**Computed values of minimum optical phonon frequency and Debye temperature for crystals that contain nickel**

The table below lists the minimum optical phonon frequency and Debye temperature of 8 crystals that contain nickel, as I calculated them with PBEsol in the unnamed code. I did not calculate the mean atomic mass. It follows directly from the formula of each crystal.

```
crystal,structure,min. optical phonon at Γ (cm⁻¹),elastic Debye temperature (K),mean atomic mass (u)
Mg2Ni3B,R-3m,125.5,562.4,39.25
AlNiRh,P3m1,105.7,472.9,62.86
Al3NiIrRu,P4mm,108.4,504.1,72.15
ZnNiPd2,P4/mmm,46.0,302.1,84.23
In3NiCu,P3m1,93.2,281.0,93.34
Ni2W,Cmcm,129.6,404.2,100.41
NiAuSn,I4/mmm,64.3,201.6,124.79
Ni2Ir7,P-31m,86.2,428.9,162.55
```

Where the mean atomic mass is higher, the Debye temperature tends to be lower. One deviation concerns Ni2Ir7 and In3NiCu: with 162.55 u against 93.34 u, Ni2Ir7 has the higher mean atomic mass, yet its Debye temperature, 428.9 K, is higher than the 281.0 K of In3NiCu.